Calculated shear modulus and Poisson's ratio of crystals that contain tellurium

The table lists the shear modulus and Poisson's ratio of 8 crystals that contain tellurium, calculated with revPBE+D3(BJ) in CP2K 2026.2.

```
crystal,structure,shear modulus (GPa),Poisson's ratio
Bi2Te3,R-3m,27,0.2332
InTe,P6_3/mmc,15,0.2665
AgTeSe2,I4/mmm,29,0.3287
Cd2TeSe,P-4m2,12,0.3803
Cd4Te3Se,P-43m,11,0.3832
Cd2HgTe2Se,I-4m2,11,0.3835
Cd5TeSe4,I-4m2,12,0.3869
Cd4TeSe3,P-43m,11,0.3992
```

A mean shear modulus of 11 GPa is found for the 5 crystals that contain cadmium, and one of 24 GPa for the rest. A higher Poisson's ratio is mostly accompanied by a lower shear modulus in this table. Although the Poisson's ratio of Cd5TeSe4 (0.3869) is higher than that of Cd4Te3Se (0.3832), the shear modulus of Cd5TeSe4 (12 GPa) is higher than that of Cd4Te3Se (11 GPa).